**Table of change in volume per atom and distance to the site's neighbours: point defects in crystals that contain nitrogen**

Listed below are change in volume per atom and distance to the site's neighbours of 10 point defects in crystals that contain nitrogen. All values were calculated with PBEsol using the unnamed code.

| crystal | crystal structure | defect | change in volume (%) | mean distance to neighbours (Å) |
|---|---|---|---|---|
| ZrN | rock salt | 3.7% Ru | -0.67 | 2.24 |
| ZrTiN2 | C2 | Fe-doped, cell of 32 atoms | 0.21 | 2.21 |
| Hf2TiN3 | P2_1/m | 12.5% Zr | 0.28 | 2.26 |
| Hf3TiN4 | C2/m | C-doped, cell of 48 atoms | 0.30 | 2.19 |
| HfN | NiAs type | C-doped, cell of 48 atoms | 0.33 | 2.25 |
| Ta2CN | Cmc2_1 | B-doped, cell of 32 atoms | 1.15 | 2.27 |
| TiN | rock salt | La-doped, cell of 54 atoms | 3.31 | 2.32 |
| VMoN2 | P-6m2 | Sb-doped, cell of 36 atoms | 3.43 | 2.25 |
| NbN | NiAs type | As-doped, cell of 36 atoms | 3.66 | 2.39 |
| AlN | wurtzite | Se-doped, cell of 48 atoms | 3.92 | 2.33 |

As a rule, though not in every case, the crystals with a larger distance to the site's neighbours also have a larger change in volume per atom. ZrN with 3.7% Ru and C-doped Hf3TiN4 go against this tendency. The distance to the site's neighbours of ZrN with 3.7% Ru is 2.24 Å and that of C-doped Hf3TiN4 is 2.19 Å, but the change in volume per atom of ZrN with 3.7% Ru, -0.67 %, is smaller than that of C-doped Hf3TiN4, 0.30 %.

Mean distance to the site's neighbours: 2.23 Å for the 3 crystals that contain hafnium, 2.29 Å for the others. Distance to the site's neighbours ranges from 2.19 Å for C-doped Hf3TiN4 to 2.39 Å for As-doped NbN.